The table below lists the minimum direct gaps of 11 crystals of three elements, as they were calculated with rVV10 in Quantum ESPRESSO 7.5. All structures used here had first been relaxed with rev-vdW-DF2. The mean atomic mass was not a result of the calculations. It followed directly from the formula.

```
crystal   structure  minimum direct gap (eV)  mean atomic mass (u)
PbBi2Se4       R-3m                     0.26                134.43
WTeSe         P-6m2                     0.60                130.14
Ge3SnSe4         Pm                     0.81                 81.56
In2IBr         Amm2                     1.16                109.11
MoTeSe        P-3m1                     1.23                100.84
ZnPbO2         P4mm                     1.74                 76.14
LiSbO2         P4mm                     1.75                 40.17
MgSnO2         Aem2                     1.78                 43.75
SnPbI4         R-3m                     1.78                138.92
SnPbBr4        P2/m                     1.93                107.59
SnPbBr4        R-3m                     2.02                107.59
```

The largest minimum direct gap in the table was that of SnPbBr4 (R-3m), 2.02 eV, and the smallest was that of PbBi2Se4, 0.26 eV. Across these crystals, the minimum direct gap did not follow the mean atomic mass in any recognisable way.